## Gap between filled and empty levels and maximum atomic spin moment of point defects in crystals that contain fluorine

Here we look at 9 point defects in crystals that contain fluorine. The table shows their gap between filled and empty levels and maximum atomic spin moment. We calculated these values with HSE06, using VASP. The structures used here were not relaxed with the same method. They were relaxed beforehand with PBEsol.

```json
[
  {"crystal": "Mn3NiF8", "crystal structure": "P2/m", "defect": "Ni-on-Mn antisite (site 2 of 2), cell of 24 atoms", "gap between filled and empty levels (eV)": 4.335, "max. spin moment of an atom (μB)": 4.6},
  {"crystal": "PaNa3F8", "crystal structure": "I4/mmm", "defect": "6.25% O", "gap between filled and empty levels (eV)": 3.554, "max. spin moment of an atom (μB)": 0.7},
  {"crystal": "NaCoF4", "crystal structure": "Cmmm", "defect": "25% O", "gap between filled and empty levels (eV)": 2.934, "max. spin moment of an atom (μB)": 2.0},
  {"crystal": "Mg3FeF8", "crystal structure": "Cmmm", "defect": "F vacancy (site 1 of 3), cell of 23 atoms", "gap between filled and empty levels (eV)": 1.826, "max. spin moment of an atom (μB)": 3.7},
  {"crystal": "FeF2", "crystal structure": "P4_2/mnm", "defect": "F vacancy, cell of 23 atoms", "gap between filled and empty levels (eV)": 1.640, "max. spin moment of an atom (μB)": 3.8},
  {"crystal": "LuSc2F9", "crystal structure": "Cmmm", "defect": "F vacancy (site 3 of 4), cell of 23 atoms", "gap between filled and empty levels (eV)": 1.428, "max. spin moment of an atom (μB)": 0.2},
  {"crystal": "AlTlF4", "crystal structure": "P4/mmm", "defect": "12.5% O", "gap between filled and empty levels (eV)": 0.000, "max. spin moment of an atom (μB)": 0.7},
  {"crystal": "Li4NF", "crystal structure": "I4_1/a", "defect": "F interstitial, cell of 25 atoms", "gap between filled and empty levels (eV)": 0.000, "max. spin moment of an atom (μB)": 0.3},
  {"crystal": "BaAlBO3F2", "crystal structure": "P-62c", "defect": "La-doped, cell of 48 atoms", "gap between filled and empty levels (eV)": 0.000, "max. spin moment of an atom (μB)": 0.6}
]
```

There is a tendency in the table. Crystals with a larger maximum atomic spin moment generally show a larger gap between filled and empty levels. It holds for most crystals, but not necessarily for all. Here is one exception. The maximum atomic spin moment of the F vacancy in FeF2 is 3.8 μB, and that of PaNa3F8 with 6.25% O is 0.7 μB. So the F vacancy in FeF2 has the larger maximum atomic spin moment. But the gap between filled and empty levels of the F vacancy in FeF2 is smaller: 1.640 eV, compared with 3.554 eV for PaNa3F8 with 6.25% O.